# Calculated density, formation energy and volume per atom of crystals that contain carbon

Here you'll find 8 crystals that contain carbon. For each, the density, formation energy and volume per atom were calculated with SevenNet-l3i5 in SevenNet 0.13.0.

| crystal | structure | density (g/cm³) | formation energy (eV/atom) | volume per atom (Å³) |
|---|---|---|---|---|
| HfTiC2 | R-3m | 9.11 | -0.91 | 11.416 |
| TiMoCN | R3m | 6.91 | -0.75 | 10.211 |
| V2GaC | P6_3/mmc | 6.35 | -0.55 | 12.003 |
| V2GeC | P6_3/mmc | 6.48 | -0.52 | 11.956 |
| NbVC2 | R-3m | 6.79 | -0.45 | 10.262 |
| VRuCN | P6_3mc | 7.63 | -0.15 | 9.687 |
| Si3Ge4C | P3m1 | 4.14 | 0.32 | 19.382 |
| Si2Ge3C | I-4m2 | 4.29 | 0.37 | 18.465 |

The density and the volume per atom mostly move in opposite directions, so a higher density usually means a smaller volume per atom. Compare HfTiC2 with TiMoCN. Although the density of HfTiC2 is higher (9.11 g/cm³ against 6.91 g/cm³), its volume per atom is larger, at 11.416 Å³ against 10.211 Å³. Why is HfTiC2 denser than TiMoCN when its volume per atom is larger? Its mean atomic mass is 63 u, against 42 u for TiMoCN. Density is that mass divided by the volume per atom, so the heavier atoms decide it.